### Band gaps of crystals that contain chlorine

I ran G0W0@PBE calculations in ABINIT for 13 crystals that contain chlorine and collected their band gaps in the table below. The crystal structures were relaxed beforehand with PBE+D3(BJ). The column with the mean atomic mass comes from the formula alone.

| crystal | mean atomic mass (u) | band gap (eV) |
|---|---|---|
| AlAuCl4 (C2/m) | 60.96 | 3.221 |
| Zn2BrCl3 (P3m1) | 52.84 | 4.929 |
| TiAsCl (P3m1) | 52.75 | 0.808 |
| ZrPCl (P3m1) | 52.55 | 2.347 |
| Na2CuBr2Cl (P3m1) | 50.80 | 3.042 |
| NaInCl4 (P3m1) | 46.60 | 1.101 |
| Li2CuBr2Cl (P3m1) | 45.45 | 3.541 |
| ZnCl2 (P4_2/nmc) | 45.43 | 6.119 |
| MgZnCl4 (P2/m) | 38.58 | 6.483 |
| Ca2H2BrCl (P4mm) | 32.92 | 6.302 |
| MgCl2 (fluorite) | 31.74 | 5.547 |
| MgCl2 (Cmcm) | 31.74 | 6.396 |
| MgCl2 (Pmma) | 31.74 | 7.054 |

Crystals with a higher mean atomic mass tend to have a smaller band gap, though not in every case. I find that Zn2BrCl3 and NaInCl4 break the tendency. Zn2BrCl3 has the higher mean atomic mass (52.84 u to 46.60 u), while its band gap, 4.929 eV, is larger than that of NaInCl4, 1.101 eV. The band gap ranges from 0.808 eV for TiAsCl to 7.054 eV for MgCl2 (Pmma). Averaged over the 4 crystals that contain magnesium, the band gap is 6.370 eV, against 3.490 eV for the rest.